**A table of minimum direct gap and density for crystals that contain barium**

Each of the 8 crystals that contain barium in this table has its minimum direct gap and density from a PW91 calculation run in VASP.

| crystal | minimum direct gap (eV) | density (g/cm³) |
|---|---|---|
| Ba3ZrPb2O9 (P-3m1) | 0.8 | 7.3 |
| BaTiO3 (R3m) | 3.0 | 5.7 |
| Ba3ZrSn2O9 (P-3m1) | 2.6 | 6.6 |
| Ba3ZrTi2O9 (P-3m1) | 2.2 | 6.0 |
| BaSrZrSnO6 (F-43m) | 4.0 | 6.1 |
| BaCaHf2O6 (P4/mmm) | 3.9 | 7.3 |
| Ba2ZrTiO6 (P4/mmm) | 2.0 | 6.0 |
| Ba2TiSnO6 (P4/mmm) | 2.0 | 6.4 |

In this table, density and minimum direct gap show no clear relation. Of all the crystals listed, BaSrZrSnO6 has the largest minimum direct gap (4.0 eV) and Ba3ZrPb2O9 the smallest minimum direct gap (0.8 eV). Compared with measurements, PW91 usually gives slightly larger volumes and hence slightly lower densities.